Computed bulk modulus, Debye temperature, elastic constant C33 and formation energy for crystals that contain antimony

The table lists bulk modulus, Debye temperature, elastic constant C33 and formation energy for 12 crystals that contain antimony. All values were calculated with PBEsol in the unnamed code.

```json
[
  {"crystal": "Al4Bi3Sb", "structure": "I4mm", "bulk modulus (GPa)": 28, "elastic Debye temperature (K)": 171.29, "C33 (GPa)": 22.52, "formation energy (eV/atom)": 0.0803},
  {"crystal": "Tl3SbSe3", "structure": "R3m", "bulk modulus (GPa)": 23, "elastic Debye temperature (K)": 114.80, "C33 (GPa)": 29.59, "formation energy (eV/atom)": -0.2986},
  {"crystal": "Al4GaSb5", "structure": "I-4", "bulk modulus (GPa)": 53, "elastic Debye temperature (K)": 275.57, "C33 (GPa)": 80.78, "formation energy (eV/atom)": -0.1201},
  {"crystal": "Zn2SiGeSb4", "structure": "I-4", "bulk modulus (GPa)": 55, "elastic Debye temperature (K)": 260.29, "C33 (GPa)": 82.00, "formation energy (eV/atom)": 0.0409},
  {"crystal": "InSb2BrO4", "structure": "P4/mmm", "bulk modulus (GPa)": 82, "elastic Debye temperature (K)": 329.99, "C33 (GPa)": 87.57, "formation energy (eV/atom)": -1.3759},
  {"crystal": "Al2InSbAs2", "structure": "P3m1", "bulk modulus (GPa)": 57, "elastic Debye temperature (K)": 276.35, "C33 (GPa)": 114.93, "formation energy (eV/atom)": -0.2128},
  {"crystal": "Al2GaSbAs2", "structure": "P3m1", "bulk modulus (GPa)": 63, "elastic Debye temperature (K)": 318.95, "C33 (GPa)": 127.42, "formation energy (eV/atom)": -0.2555},
  {"crystal": "Al5SbAsP3", "structure": "R3m", "bulk modulus (GPa)": 75, "elastic Debye temperature (K)": 417.54, "C33 (GPa)": 147.43, "formation energy (eV/atom)": -0.4099},
  {"crystal": "GaBSb2", "structure": "P3m1", "bulk modulus (GPa)": 69, "elastic Debye temperature (K)": 299.97, "C33 (GPa)": 170.52, "formation energy (eV/atom)": 0.2921},
  {"crystal": "RuSbO3", "structure": "R3c", "bulk modulus (GPa)": 164, "elastic Debye temperature (K)": 425.36, "C33 (GPa)": 179.31, "formation energy (eV/atom)": -0.9465},
  {"crystal": "InB2SbP2", "structure": "P3m1", "bulk modulus (GPa)": 90, "elastic Debye temperature (K)": 389.05, "C33 (GPa)": 230.36, "formation energy (eV/atom)": 0.2295},
  {"crystal": "ScIrSb", "structure": "P-62m", "bulk modulus (GPa)": 159, "elastic Debye temperature (K)": 286.80, "C33 (GPa)": 232.23, "formation energy (eV/atom)": -0.7607}
]
```

Where the bulk modulus is higher, the elastic constant C33 is mostly higher as well. InSb2BrO4 and Al2GaSbAs2 go against this. The bulk modulus of InSb2BrO4 is higher, 82 GPa against 63 GPa. Yet its elastic constant C33 is lower, 87.57 GPa against 127.42 GPa. The bulk modulus is highest for RuSbO3 (164 GPa) and lowest for Tl3SbSe3 (23 GPa).